Below are density, formation energy and volume per atom of 9 crystals that contain silicon. All values were calculated in UPET with PET-OMAD-S+D3(BJ).

\begin{tabular}{lrrrr}
\hline
crystal & structure & density (g/cm³) & formation energy (eV/atom) & volume per atom (Å³) \\
\hline
HfSiC2 & R3m & 7.49 & -0.0004 & 12.786 \\
Hf2Si3C5 & P3m1 & 6.81 & -0.0997 & 12.225 \\
Si2PbC3 & P3m1 & 6.65 & 0.5103 & 12.466 \\
MgZn2Si3N6 & Cm & 4.32 & -0.8216 & 10.364 \\
ZnSiAsP & I2\_12\_12\_1 & 4.27 & -0.1972 & 19.398 \\
SiGe3Se4S4 & P1 & 4.22 & -0.3828 & 22.606 \\
Si2GeN4 & P2\_1/m & 4.01 & -0.9726 & 10.943 \\
SiSnPb2Cl12 & C2 & 3.57 & -1.1356 & 28.677 \\
Si3C3N8 & P-6 & 3.42 & -0.3268 & 8.069 \\
\hline
\end{tabular}

A higher formation energy tends to go with a higher density, with some exceptions. Si3C3N8 is an exception: its formation energy is higher than that of MgZn2Si3N6 (-0.3268 eV/atom against -0.8216 eV/atom), yet its density is lower (3.42 g/cm³ against 4.32 g/cm³).